Here we look at 16 films with (111) faces. Their work function, mean nearest-neighbour distance and surface energy were calculated with r2SCAN, using the unnamed plane-wave code, and are given in the table.

| crystal | crystal structure | film | work function (eV) | mean nearest-neighbour distance (Å) | surface energy (J/m²) |
|---|---|---|---|---|---|
| Ir(111) | fcc | 6.6 Å | 5.360 | 2.67 | 2.52 |
| CoSi2(111) | fluorite | 9.3 Å | 5.343 | 2.29 | 1.74 |
| Rb2SbCl6(111) | Fm-3m | 17.5 Å | 5.298 | 2.74 | 0.08 |
| MnPt3(111) | Cu3Au type | 6.8 Å | 5.157 | 2.74 | 1.80 |
| Cu3Pt(111) | Cu3Au type | 8.6 Å | 4.972 | 2.57 | 1.61 |
| NiSi2(111) | fluorite | 12.4 Å | 4.624 | 2.31 | 1.11 |
| HfRh3(111) | Cu3Au type | 4.5 Å | 4.515 | 2.64 | 2.29 |
| Ti3Au(111) | Cu3Au type | 9.3 Å | 4.324 | 2.83 | 1.97 |
| Al(111) | fcc | 21.0 Å | 4.054 | 2.82 | 0.95 |
| YSn3(111) | Cu3Au type | 5.4 Å | 4.021 | 3.27 | 0.55 |
| LiAl3(111) | Cu3Au type | 20.9 Å | 3.963 | 2.80 | 0.86 |
| Mo(111) | bcc | 6.3 Å | 3.909 | 2.61 | 3.37 |
| GdPt3(111) | Cu3Au type | 4.7 Å | 3.908 | 2.80 | 1.50 |
| YPb3(111) | Cu3Au type | 17.0 Å | 3.768 | 3.28 | 0.44 |
| LaPd3(111) | Cu3Au type | 12.2 Å | 3.549 | 2.90 | 1.21 |
| CeAl3(111) | Cu3Au type | 14.9 Å | 3.423 | 2.94 | 1.21 |

Looking at the mean nearest-neighbour distance, the two ends are YPb3(111) (3.28 Å) and CoSi2(111) (2.29 Å). In general, the work function goes down as the mean nearest-neighbour distance goes up, although not in every case. One case that goes against this is Ir(111) compared with NiSi2(111). With a mean nearest-neighbour distance of 2.67 Å against 2.31 Å, Ir(111) has the larger mean nearest-neighbour distance, but its work function of 5.360 eV is larger than the 4.624 eV of NiSi2(111).